## Formation energy and lattice parameter a computed for crystals of space group I422

Table 1 gives calculated values of formation energy and lattice parameter a for 13 crystals of space group I422. The calculations used SevenNet-0 and were run in SevenNet 0.13.0.

| crystal | formation energy (eV/atom) | a (Å) |
|---|---|---|
| YIn3Te4 | -0.54 | 8.0013 |
| YGa3Te4 | -0.52 | 8.0977 |
| Al4CuPt | -0.52 | 5.9934 |
| Al4CuIr | -0.52 | 5.9521 |
| YAl3Te4 | -0.45 | 8.0908 |
| Al4CuRu | -0.43 | 5.8784 |
| SrCaNi8Sn4 | -0.35 | 7.8152 |
| MnAl4Cu | -0.23 | 5.8043 |
| CaPbB4C4 | -0.06 | 5.3546 |
| MnCoSn4 | -0.04 | 6.5249 |
| MnFeSn4 | -0.02 | 6.5396 |
| NiHgPb4 | 0.12 | 7.6034 |
| CoHgPb4 | 0.21 | 7.5308 |

Knowing the lattice parameter a of a crystal in this table says little about its formation energy. Consider the series YAl3Te4 8.0908 Å, YGa3Te4 8.0977 Å, YIn3Te4 8.0013 Å, in which one element descends a group of the periodic table. The lattice parameter a follows no single direction from member to member.